Listed below are the band gap and density of 13 crystals that contain hydrogen. All values were calculated at the PBEsol level, with Quantum ESPRESSO used throughout.

```
crystal         structure  band gap (eV)  density (g/cm³)
CdHF         half-Heusler           1.98             5.92
MgAgHBr2             Pmmm           1.90             4.99
V2GeSnH2             Pmm2           0.00             7.23
PbH2               rutile           0.00             7.50
Li6HS2I                C2           2.93             2.19
NaZnSiHO4      P2_12_12_1           3.50             3.26
SrZnH2F2             Cmmm           0.58             3.72
PbHCl            P6_3/mmc           0.00             7.09
NaLiH2             P4/mmm           3.50             1.19
MgH2                 Pbcn           3.41             1.49
NaLi2AgH8N4            C2           2.19             2.23
Cs2AlInH6           Fm-3m           0.23             4.28
SrGaSnH              P3m1           0.44             5.41
```

The extremes of the density are given by PbH2 with 7.50 g/cm³ at the upper end and by NaLiH2 with 1.19 g/cm³ at the lower end. The density and the band gap are found to change in opposite directions in most cases.

CdHF goes against this: its density is higher than that of Cs2AlInH6 (5.92 g/cm³ against 4.28 g/cm³), yet its band gap is larger (1.98 eV against 0.23 eV). A further exception is observed for NaZnSiHO4 and Li6HS2I: the density of NaZnSiHO4 is higher (3.26 g/cm³ against 2.19 g/cm³), but its band gap is larger than that of Li6HS2I (3.50 eV against 2.93 eV). For the 3 entries that contain lithium, the density averages 1.87 g/cm³. The remaining entries average 5.09 g/cm³.

Whether all of these crystals can be made is not shown by calculations of this kind, and some of them exist only on paper.